# Calculated volume per atom and density for crystals of space group Pm-3

For 6 crystals of space group Pm-3, we calculated the volume per atom and density with MS2, using VASP. The results are collected in the following table. The mean atomic mass in the table is not a calculated result. It follows directly from the formula.

```
crystal  mean atomic mass (u)  volume per atom (Å³)  density (g/cm³)
Ta6SnSb                 165.8                 18.07           15.230
CoCuMo6                  87.3                 14.33           10.114
Nb6InSn                  98.9                 18.37            8.939
V6FeAu                   69.8                 13.14            8.819
Nb6CoCu                  85.0                 16.40            8.605
V6FeNi                   52.5                 12.32            7.079
```

Looking at the volume per atom column, the values range from 12.32 Å³ for V6FeNi up to 18.37 Å³ for Nb6InSn. In most cases, the crystal with the larger volume per atom also has the higher mean atomic mass. An exception: Nb6InSn has a volume per atom of 18.37 Å³ and Ta6SnSb one of 18.07 Å³, so the volume per atom of Nb6InSn is larger. Even so, the mean atomic mass of Nb6InSn (98.9 u) is lower than that of Ta6SnSb (165.8 u).